Tabulated maximum atomic spin moment and maximum gap near the Fermi level for point defects in crystals that contain oxygen

Each of the 14 point defects in crystals that contain oxygen in the table has been treated with optB88-vdW in SIESTA 5.4.2, and the maximum atomic spin moment and maximum gap near the Fermi level given there are the results of these calculations. Geometries were taken from an earlier relaxation with PBE.

| crystal | crystal structure | defect | max. spin moment of an atom (μB) | max. gap near the Fermi level (eV) |
|---|---|---|---|---|
| Sr3LiSbO6 | R-3c | Li-on-Sr antisite, cell of 44 atoms | 0.068 | 3.02 |
| BPO4 | I-4 | Ge-doped, cell of 30 atoms | 0.177 | 5.90 |
| MgGaInO4 | R3m | Li-doped, cell of 28 atoms | 0.197 | 1.76 |
| CaSnB2O6 | R-3 | Sb-doped, cell of 40 atoms | 0.249 | 1.95 |
| BaCuB2O5 | C2 | O vacancy (site 1 of 3), cell of 26 atoms | 0.539 | 2.45 |
| PbTiO3 | P4mm | N-doped, cell of 30 atoms | 0.574 | 1.36 |
| LaYGeO5 | Pc | As-doped, cell of 32 atoms | 0.626 | 1.71 |
| ZrTi3O8 | C222 | Ti vacancy (site 1 of 2), cell of 35 atoms | 0.627 | 1.86 |
| Zr3HfO8 | P-4m2 | Hf vacancy, cell of 47 atoms | 0.676 | 3.31 |
| TiO2 | Pnma | Ti vacancy, cell of 23 atoms | 0.796 | 2.00 |
| LiTaO3 | R3c | Li-on-Ta antisite, cell of 40 atoms | 0.863 | 2.79 |
| Li2TaNbO6 | R3 | Li-on-Ta antisite, cell of 40 atoms | 0.897 | 2.56 |
| Sc2TaNbO8 | P2 | Sc vacancy (site 2 of 2), cell of 23 atoms | 0.899 | 3.34 |
| CaMnO3 | Pnma | 4.17% N | 2.693 | 0.28 |

Within this set, CaMnO3 with 4.17% N shows the largest maximum atomic spin moment and the Li-on-Sr antisite in Sr3LiSbO6 the smallest. Ordering the crystals by maximum atomic spin moment does not bring any clear order into their values of maximum gap near the Fermi level.